For 11 sheets that contain bismuth, the table gives minimum direct gap and electron affinity. Everything in it was computed with r2SCAN+rVV10 in VASP 6.6.1. Structural relaxation was done separately, with PBE+D3(BJ), before any of these values were calculated.

| crystal | form | minimum direct gap (eV) | electron affinity (eV) |
|---|---|---|---|
| Bi2Sb2Te5Se | single layer | 1.2 | 4.37 |
| Bi2Te3 | 2 layers | 0.8 | 4.37 |
| BiI3 | 3 layers | 2.7 | 3.91 |
| Bi2SbAsTe5Se | single layer | 0.9 | 4.47 |
| Bi4Te4SeS | single layer | 1.6 | 4.43 |
| Bi2Se3 | single layer | 1.6 | 4.96 |
| BiSbSe2I2 | 2 layers | 1.7 | 4.65 |
| Bi2Se2S | turned 180°, Se over Bi | 0.8 | 5.05 |
| LiBiCl4 | 2 layers | 3.5 | 4.50 |
| Bi3SbTe6 | single layer | 1.3 | 4.26 |
| Bi5SbTe8Se | 2 layers | 0.6 | 4.47 |

The electron affinity and the minimum direct gap don't appear to be related in any obvious way here. Split the table by whether the crystals contain selenium: the 7 that do average 4.63 eV in electron affinity, the others 4.26 eV.